Listed here are 7 single layers with their net spin moment per atom, work function and density of states near the Fermi level. The values were calculated with LDA, using VASP. The calculations start from structures relaxed beforehand with PBEsol.

| crystal | net moment per atom (μB) | work function (eV) | DOS within 0.2 eV of the Fermi level (states/eV per atom) |
|---|---|---|---|
| NiO | 0.459 | 5.4 | 0.962 |
| FeRhO4 | 0.328 | 7.4 | 0.905 |
| FeNiO4 | 0.333 | 7.7 | 0.392 |
| Hf2VSnS8 | 0.080 | 6.0 | 0.370 |
| FeBiSbTe4 | 0.506 | 4.6 | 1.022 |
| FeCuO4 | 0.395 | 8.2 | 0.448 |
| FeCoO4 | 0.504 | 7.9 | 0.683 |

There is a general tendency for the net spin moment per atom to be larger in crystals with a higher density of states near the Fermi level. One exception is FeRhO4: its density of states near the Fermi level of 0.905 states/eV per atom is higher than the 0.448 states/eV per atom of FeCuO4, but its net spin moment per atom, 0.328 μB, is smaller than that of FeCuO4, 0.395 μB. At one end of the range stands FeBiSbTe4, with a net spin moment per atom of 0.506 μB. At the other stands Hf2VSnS8, with 0.080 μB.